Below are calculated values of the lattice parameter a and longitudinal speed of sound for 8 crystals with the zinc-blende structure. The method is SevenNet-0, and the program is SevenNet.

| crystal | a (Å) | longitudinal speed of sound (km/s) |
|---|---|---|
| ZnO | 4.6312 | 5.7 |
| AlP | 5.5038 | 7.4 |
| GaAs | 5.7513 | 4.3 |
| GaP | 5.5075 | 5.2 |
| InN | 5.0587 | 5.2 |
| BP | 4.5320 | 9.6 |
| ScN | 4.8975 | 8.1 |
| InP | 5.9572 | 4.7 |

Crystals with a higher longitudinal speed of sound mostly have a smaller lattice parameter a. There are exceptions. The tendency fails for AlP and ZnO. Of the two, AlP has the higher longitudinal speed of sound, with 7.4 km/s against 5.7 km/s. But the lattice parameter a of AlP is larger: 5.5038 Å against 4.6312 Å. Of all crystals in the table, InP has the largest lattice parameter a, at 5.9572 Å. The smallest lattice parameter a belongs to BP, at 4.5320 Å.